## Calculated effective hole mass and refractive index of crystals that contain calcium

Here is what I got for 8 crystals that contain calcium. The table lists their effective hole mass and refractive index, all calculated with PBEsol in VASP.

```
crystal     structure  hole mass (mₑ)  long-wavelength refractive index
CaHfMoO6         P312             4.4                               2.2
Ca2ZnO3         P-3m1             0.9                               2.1
CaGeN2           R-3m             0.8                               2.3
CaTi2PbO6        P4mm             0.8                               2.5
Ca3SeS2         P-6m2             0.7                               2.3
CaZn2Cd3S6       P3m1             0.6                               2.4
Ca5Se4S          Immm             0.4                               2.4
CaZnTeSe          R3m             0.4                               2.5
```

I see a tendency for a higher refractive index to come with a smaller effective hole mass, with a few entries that don't follow it. I'd point to CaTi2PbO6 and CaZn2Cd3S6 as one exception. The refractive index is 2.5 for CaTi2PbO6 and 2.4 for CaZn2Cd3S6, while the effective hole mass is 0.8 mₑ for CaTi2PbO6 and 0.6 mₑ for CaZn2Cd3S6, so the effective hole mass of CaTi2PbO6 is larger despite its higher refractive index.